**Comparison of volume per atom, density and net spin moment per atom across crystals with the rock-salt structure**

Calculations with r2SCAN in VASP were carried out for 14 crystals with the rock-salt structure, and the resulting volume per atom, density and net spin moment per atom are tabulated below. It should be kept in mind that the mean atomic mass depends only on the formula and is not a computed result.

```
crystal,volume per atom (Å³),density (g/cm³),mean atomic mass (u),net moment per atom (μB)
MnO,11.030,5.340,35,2.500
DyAs,24.734,7.970,119,2.482
TmAs,24.177,8.374,122,0.884
CrN,9.206,5.952,33,1.470
FeO,9.697,6.152,36,2.000
CoH,6.258,7.952,30,0.711
TmSb,29.898,8.073,145,0.846
TmP,22.110,7.507,100,0.909
ErS,21.045,7.864,100,1.208
GdBi,32.447,9.371,183,3.499
TbAs,25.008,7.764,117,2.998
EuO,15.973,8.731,84,3.485
NdN,16.707,7.864,79,1.500
GdN,15.372,9.250,86,3.500
```

At one end of the range lies GdBi, whose volume per atom of 32.447 Å³ is the largest in the table. At the other end lies CoH, with 6.258 Å³. On the whole, a higher mean atomic mass is accompanied by a larger volume per atom, though some exceptions occur. Exceptions do occur. For TmAs, a mean atomic mass of 122 u is found together with a volume per atom of 24.177 Å³, and for TbAs, a mean atomic mass of 117 u together with a volume per atom of 25.008 Å³. Thus TmAs has the higher mean atomic mass, but its volume per atom is smaller. If one element is taken down its group as in TmP 22.110 Å³, TmAs 24.177 Å³, TmSb 29.898 Å³, each step is accompanied by a rise in volume per atom. A mean volume per atom of 12.233 Å³ is obtained for the 3 crystals that contain oxygen, and one of 20.633 Å³ for the rest.